## Density of states near the Fermi level, mean nearest-neighbour distance and formation energy of crystals that contain molybdenum

The values of density of states near the Fermi level, mean nearest-neighbour distance and formation energy shown here for 12 crystals that contain molybdenum were obtained from calculations with PBE, run in Quantum ESPRESSO.

```
crystal    structure  DOS within 0.2 eV of the Fermi level (states/eV per atom)  mean nearest-neighbour distance (Å)  formation energy (eV/atom)
AlMoN2         P-3m1                                                        0.3                                 2.07                      -0.681
MoN          WC type                                                        0.6                                 2.19                      -0.335
NbCoRuMo        Pmmm                                                        1.1                                 2.70                      -0.010
TiMo2           Fmmm                                                        1.1                                 2.69                      -0.068
ZrHf2MoC4       C2/m                                                        0.4                                 2.26                      -0.719
W5Mo            Cmmm                                                        0.5                                 2.75                       0.003
GaMo6Bi         Pm-3                                                        0.5                                 2.54                       0.186
HfMoN2          Pmm2                                                        0.1                                 2.22                      -1.004
Ti2NbMoN4       P3m1                                                        0.6                                 2.15                      -1.092
ZrHf2MoN4       P4mm                                                        0.5                                 2.20                      -1.327
VMo2Si5Ge       I4mm                                                        0.3                                 2.60                      -0.408
WMo4            C2/m                                                        0.6                                 2.74                      -0.002
```

The formation energy ranges from -1.327 eV/atom for ZrHf2MoN4 to 0.186 eV/atom for GaMo6Bi. There is a general tendency for a higher formation energy to go with a larger mean nearest-neighbour distance. The tendency does not hold for AlMoN2 and ZrHf2MoN4. Although the formation energy of AlMoN2 is higher (-0.681 eV/atom compared with -1.327 eV/atom), its mean nearest-neighbour distance of 2.07 Å is smaller than the 2.20 Å of ZrHf2MoN4.

Calculations of this kind do not show whether all of these crystals can be made, and some of them exist only on paper.